Using VASP 6.6.1 and PBE, I worked out the surface energy, electron affinity and mean nearest-neighbour distance of 11 films with (11-20) faces. The results are gathered in the table.

```
crystal            crystal structure    film  surface energy (J/m²)  electron affinity (eV)  mean nearest-neighbour distance (Å)
MgTe(11-20)                 wurtzite  13.8 Å                    0.3                    3.30                               2.7761
SrTiNi2Sb2(11-20)                R3m   6.5 Å                    1.0                    3.71                               2.5284
Cd4HgS5(11-20)                   R3m   6.3 Å                    0.3                    4.31                               2.5117
Li2NbBiO6(11-20)                 R-3  10.5 Å                    0.8                    6.25                               1.9584
In2AsP(11-20)                    R3m   8.6 Å                    0.5                    4.07                               2.5838
CdTe(11-20)                 wurtzite  11.6 Å                    0.2                    3.97                               2.8233
GaBSb2(11-20)                    R3m   8.1 Å                    0.4                    4.31                               2.3744
Si4GePb(11-20)                  P3m1   8.1 Å                    0.8                    4.64                               2.4106
Sn3Te2Se(11-20)                P-3m1   4.5 Å                    0.1                    3.70                               2.8752
SrSb2O6(11-20)                 P-31m   8.1 Å                    1.1                    5.20                               2.0212
HgSnPN(11-20)                   P3m1   7.9 Å                    0.4                    4.53                               2.1854
```

The highest surface energy in the table belongs to SrSb2O6(11-20), at 1.1 J/m², and the lowest to Sn3Te2Se(11-20), at 0.1 J/m². I see a general tendency for the mean nearest-neighbour distance to be smaller when the surface energy is higher. It is a tendency, not a law.

SrTiNi2Sb2(11-20) and HgSnPN(11-20) break the pattern. With 1.0 J/m², SrTiNi2Sb2(11-20) has the higher surface energy (against 0.4 J/m² for HgSnPN(11-20)), while its mean nearest-neighbour distance of 2.5284 Å is larger than the 2.1854 Å of HgSnPN(11-20). A further case is In2AsP(11-20) compared with Cd4HgS5(11-20). Here In2AsP(11-20) has the higher surface energy (0.5 J/m², against 0.3 J/m² for Cd4HgS5(11-20)), and still its mean nearest-neighbour distance of 2.5838 Å is larger than the 2.5117 Å I obtained for Cd4HgS5(11-20). The 3 crystals that contain tellurium have a mean surface energy of 0.2 J/m², the others one of 0.7 J/m².